**Results for crystals of space group C2/c: band gap and maximum atomic spin moment**

This table covers 13 crystals of space group C2/c. For each of them it gives the band gap and maximum atomic spin moment. The values come from PBE calculations run in VASP.

```
crystal    band gap (eV)  max. spin moment of an atom (μB)
YMn2O4             0.693                               4.4
KFeSe2             0.000                               2.5
FeGeO3             0.000                               3.6
Co2Ir              0.000                               1.6
FeSiO3             0.000                               3.6
SrNiSi2O6          1.492                               1.6
Co4B3              0.000                               0.3
CaCo2O4            0.000                               1.7
TiVO4              0.000                               1.1
KCrS2              0.207                               1.5
KFeS2              0.559                               2.7
KFeTe2             0.234                               2.9
ZnNiSi2O6          1.513                               1.6
```

No crystal in the table exceeds the maximum atomic spin moment of YMn2O4, which is 4.4 μB. None falls below that of Co4B3, which is 0.3 μB. A crystal's maximum atomic spin moment gives no clear hint of its band gap in this set.

Taken together, the 3 crystals that contain cobalt average 1.2 μB in maximum atomic spin moment. The remaining crystals average 2.6 μB. Down the group, the maximum atomic spin moment neither rises nor falls all the way: KFeS2 2.7 μB, KFeSe2 2.5 μB, KFeTe2 2.9 μB.